### Electron affinity, ionisation energy and effective hole mass computed for a set of sheets that contain sulfur

We calculated electron affinity, ionisation energy and effective hole mass for 8 sheets that contain sulfur. All values come from PBEsol calculations carried out in SIESTA 5.4.2.

```
crystal      electron affinity (eV)  ionisation energy (eV)  hole mass (mₑ)
ZrPtS4                         4.85                   5.959             1.2
Bi4Sb2S9                       5.22                   5.875             1.1
Bi4Sb2TeS8                     5.12                   5.821             1.0
Mo2TeS3                        3.80                   5.384             0.7
Mo2SeS3                        4.04                   5.785             0.6
Hf2SnS6                        5.48                   6.410             0.4
Hf2TiSnS8                      5.67                   6.240             0.3
Bi4Sb2Te7S2                    4.53                   5.251             0.3
```

The largest electron affinity in the table belongs to Hf2TiSnS8 (5.67 eV), the smallest to Mo2TeS3 (3.80 eV). On the whole, electron affinity and ionisation energy rise together in this table: where the electron affinity is larger, the ionisation energy is mostly higher too. A departure from this pattern is seen for Bi4Sb2S9 and ZrPtS4. Their electron affinities are 5.22 eV and 4.85 eV, so Bi4Sb2S9 has the larger electron affinity, but the ionisation energies are 5.875 eV and 5.959 eV, so the ionisation energy of Bi4Sb2S9 is lower. Among the 3 crystals that contain tellurium, the electron affinity averages 4.48 eV. For the remaining crystals, the average is 5.05 eV.